For 7 crystals that contain selenium, band gap and effective electron mass were computed with vdW-DF2, using SIESTA, and are collected below. No relaxation was part of these runs. The structures had already been relaxed with PBE+D3(BJ). For reference, the mean atomic mass is read off the formula rather than calculated.

| crystal | band gap (eV) | mean atomic mass (u) | electron mass (mₑ) |
|---|---|---|---|
| GaInSe2 (Cm) | 0.37 | 85.62 | 0.070 |
| Al2GaIn9Se12 (P31m) | 0.54 | 87.70 | 0.091 |
| AlGa2In9Se12 (P31m) | 0.39 | 89.48 | 0.075 |
| In3Se2S (Cm) | 0.37 | 89.08 | 0.075 |
| AlIn3Se4 (P3m1) | 0.71 | 85.92 | 0.101 |
| Sn4Se5S3 (Cm) | 0.61 | 80.49 | 0.453 |
| GaInSeS (Cm) | 0.69 | 73.89 | 0.112 |

Crystals with a larger effective electron mass tend to have a larger band gap as well, though not in every case. Compared with AlIn3Se4, Sn4Se5S3 has a larger effective electron mass, 0.453 mₑ against 0.101 mₑ, and nevertheless a smaller band gap, 0.61 eV against 0.71 eV.